## Crystals of space group P-43m: minimum optical phonon frequency and mean nearest-neighbour distance

This table gives minimum optical phonon frequency and mean nearest-neighbour distance for 8 crystals of space group P-43m. They were computed in MACE 0.3.16 at the MACE-MPA-0 level.

| crystal | min. optical phonon at Γ (cm⁻¹) | mean nearest-neighbour distance (Å) |
|---|---|---|
| B4AsN3 | 317 | 1.70 |
| Ga4AsN3 | 96 | 2.07 |
| Cu4ICl3 | 40 | 2.41 |
| Al4AsN3 | 152 | 2.00 |
| In4AsN3 | 81 | 2.27 |
| Lu3YNi4Sb4 | 80 | 2.71 |
| In4BiSb3 | 37 | 2.88 |
| Au4SO | 36 | 2.14 |

B4AsN3 has the highest minimum optical phonon frequency, 317 cm⁻¹, while Au4SO has the lowest, 36 cm⁻¹. Where the minimum optical phonon frequency is higher, the mean nearest-neighbour distance is mostly smaller. Lu3YNi4Sb4 and Au4SO go against this tendency. The minimum optical phonon frequency of Lu3YNi4Sb4 is higher (80 cm⁻¹ against 36 cm⁻¹), yet its mean nearest-neighbour distance is larger: 2.71 Å against 2.14 Å.